### Calculated band gaps of crystals that contain cadmium

This table gives calculated band gaps for 9 crystals that contain cadmium. The calculations used LDA and were run in VASP. The calculations start from structures previously relaxed with PBEsol. No calculation is involved in the mean atomic mass, which is obtained from the formula of each crystal.

| crystal | structure | band gap (eV) | mean atomic mass (u) |
|---|---|---|---|
| CdCu2SnTe4 | I-42m | 0.00 | 109 |
| CdTe5 | Pmna | 0.00 | 125 |
| CaMn2CdBi4 | Pmm2 | 0.00 | 137 |
| Cd4Te3Se | Cm | 0.29 | 114 |
| TiCd2SiO6 | Fm-3m | 0.33 | 40 |
| CdSnO3 | R32 | 0.47 | 56 |
| ZnCdSeS | R3m | 0.57 | 72 |
| ZnCdSiO4 | I2_12_12_1 | 2.09 | 39 |
| ZnCdW2O8 | P2 | 2.83 | 56 |

Averaged over the 3 crystals that contain zinc, the band gap is 1.83 eV. The remaining crystals give a mean of 0.18 eV. There is a general tendency for the mean atomic mass to be lower when the band gap is larger. Compared with TiCd2SiO6, ZnCdSeS has a larger band gap (0.57 eV versus 0.33 eV) but a higher mean atomic mass (72 u versus 40 u), contrary to the general pattern.